### Point defects in crystals that contain lithium: defect formation energy, maximum shift of a host atom and maximum gap near the Fermi level

Here we give the defect formation energy, maximum shift of a host atom and maximum gap near the Fermi level of 6 point defects in crystals that contain lithium. The values come from PBEsol calculations in GPAW.

| crystal | crystal structure | defect | defect formation energy (eV) | max. shift of a host atom (Å) | max. gap near the Fermi level (eV) |
|---|---|---|---|---|---|
| Na2Li2TeSe | R3m | Se vacancy, cell of 23 atoms | 3.670 | 0.44 | 0.59 |
| KLiTe | P4/nmm | Te vacancy, +1.5% biaxial strain in the (001) plane, cell of 23 atoms | 3.924 | 0.06 | 1.36 |
| LiGaS2 | Pna2_1 | S vacancy (site 1 of 2), cell of 31 atoms | 2.683 | 0.56 | 2.46 |
| LiHS | Pmc2_1 | H vacancy (site 1 of 2), cell of 23 atoms | 1.716 | 0.33 | 3.20 |
| Li2S | antifluorite | Li vacancy, cell of 47 atoms | 1.348 | 0.17 | 3.28 |
| LiCl | Immm | Cl interstitial, +1.6% biaxial strain in the (110) plane, cell of 33 atoms | 2.329 | 1.17 | 4.26 |

The Cl interstitial in LiCl has the largest maximum gap near the Fermi level in the table, 4.26 eV. The Se vacancy in Na2Li2TeSe has the smallest, 0.59 eV. The table shows a trend. When the maximum gap near the Fermi level is larger, the defect formation energy is mostly lower. Among the departures from this tendency is the Te vacancy in KLiTe. Its maximum gap near the Fermi level of 1.36 eV exceeds the 0.59 eV of the Se vacancy in Na2Li2TeSe, whereas its defect formation energy (3.924 eV) is higher than the 3.670 eV found for the Se vacancy in Na2Li2TeSe.